Point defects in crystals that contain hafnium and their gap between filled and empty levels, maximum atomic spin moment and outward shift of the neighbours

Each row of the table is one of 6 point defects in crystals that contain hafnium. The columns give the gap between filled and empty levels, maximum atomic spin moment and outward shift of the neighbours from PBEsol calculations. VASP was used for all of them.

```
crystal    crystal structure                                      defect  gap between filled and empty levels (eV)  max. spin moment of an atom (μB)  mean outward shift of neighbours (Å)
HfO2                P4_2/mnm                Hf vacancy, cell of 23 atoms                                      0.00                              0.58                                   0.2
ZrHfTi2O8                 P2  Ti vacancy (site 2 of 2), cell of 23 atoms                                      0.00                              0.37                                   0.3
ZrHf2SnO8               Pmmm  Hf vacancy (site 2 of 2), cell of 23 atoms                                      0.00                              0.63                                   0.2
Hf2Si3C5                P3m1  Si vacancy (site 3 of 3), cell of 29 atoms                                      0.00                              0.23                                   0.3
Hf3GeO8                P-4m2  Hf vacancy (site 2 of 2), cell of 23 atoms                                      0.02                              0.47                                  -0.1
Zr3HfO8                P-4m2  Zr vacancy (site 1 of 2), cell of 47 atoms                                      0.14                              0.54                                   0.1
```

Crystals with a larger gap between filled and empty levels mostly have a smaller outward shift of the neighbours. This is a tendency, not a strict rule. An exception appears with the Zr vacancy in Zr3HfO8 and the Hf vacancy in Hf3GeO8. Of the two, the Zr vacancy in Zr3HfO8 has the larger gap between filled and empty levels: 0.14 eV versus 0.02 eV. Its outward shift of the neighbours, however, is larger: 0.1 Å versus -0.1 Å.